# Crystals of space group P312: elastic constant C44, elastic constant C33 and lattice parameter a

The elastic constant C44, elastic constant C33 and lattice parameter a of 11 crystals of space group P312 were calculated with PET-OMat-S in UPET, and the results are collected in the following table. These calculations say nothing about whether all of the crystals can be made, and some exist only on paper.

| crystal | C44 (GPa) | C33 (GPa) | a (Å) |
|---|---|---|---|
| HfMoN2 | 180.7 | 627 | 5.1344 |
| ZrMoN2 | 164.6 | 590 | 5.1600 |
| TaAl10Re | 100.9 | 244 | 4.9123 |
| NbAl10Mo | 106.9 | 229 | 4.9339 |
| TaAl10Fe | 75.0 | 210 | 4.8898 |
| TaMnAl10 | 82.5 | 206 | 4.8951 |
| TiTaAl10 | 78.9 | 194 | 4.9827 |
| TiNbAl10 | 79.2 | 191 | 4.9808 |
| SrMoGeO6 | 32.4 | 114 | 5.1493 |
| CdMoSnO6 | 23.7 | 108 | 5.3404 |
| CaSnPbCl6 | 15.7 | 32 | 7.2034 |

- A higher elastic constant C33 is, for most entries, accompanied by a higher elastic constant C44.
- One exception concerns TaAl10Fe and TiNbAl10. The elastic constant C33 is higher for TaAl10Fe (210 GPa) than for TiNbAl10 (191 GPa), whereas the elastic constant C44 is lower for TaAl10Fe (75.0 GPa) than for TiNbAl10 (79.2 GPa).
- No crystal in the table exceeds the elastic constant C33 of HfMoN2 (627 GPa), and none falls below that of CaSnPbCl6 (32 GPa).